# Results for crystals of four elements: formation energy, minimum direct gap, density and mean nearest-neighbour distance

The table below lists the formation energy, minimum direct gap, density and mean nearest-neighbour distance I have calculated so far for 10 crystals of four elements, using WC in SIESTA.

| crystal | structure | formation energy (eV/atom) | minimum direct gap (eV) | density (g/cm³) | mean nearest-neighbour distance (Å) |
|---|---|---|---|---|---|
| ZrSnPb2O6 | Pmm2 | -2.032 | 2.5 | 8.370 | 2.1267 |
| Pb3TeSeS | P3m1 | -0.538 | 0.5 | 8.055 | 3.0560 |
| Ba2LaVO6 | C2/m | -3.056 | 1.6 | 6.222 | 2.1063 |
| MgCd2Se2S | P3m1 | -0.834 | 0.9 | 5.836 | 2.7298 |
| Na2TaNbO6 | R-3 | -2.726 | 2.2 | 5.790 | 2.0684 |
| ZnGa6SiN8 | Pm | -0.814 | 1.7 | 5.757 | 1.8923 |
| Zn4HgSe2S3 | Cm | -0.615 | 0.2 | 5.413 | 2.3853 |
| Y6ZnSiN8 | Pm | -1.615 | 1.2 | 4.912 | 2.1220 |
| AlGa7As5P3 | Cm | -0.365 | 0.9 | 4.597 | 2.4092 |
| NaLiSc2O4 | C2/m | -3.089 | 4.1 | 3.479 | 2.1526 |

The formation energy ranges from -3.089 eV/atom for NaLiSc2O4 to -0.365 eV/atom for AlGa7As5P3. I see a general tendency for a larger minimum direct gap to go with a lower formation energy. The trend fails for ZrSnPb2O6 and Ba2LaVO6. ZrSnPb2O6 leads in minimum direct gap, 2.5 eV to 1.6 eV, and yet its formation energy of -2.032 eV/atom is higher than the -3.056 eV/atom of Ba2LaVO6. Another exception comes from ZnGa6SiN8 and Y6ZnSiN8. Although ZnGa6SiN8 has the larger minimum direct gap of the two (1.7 eV versus 1.2 eV), its formation energy (-0.814 eV/atom) is higher than that of Y6ZnSiN8 (-1.615 eV/atom).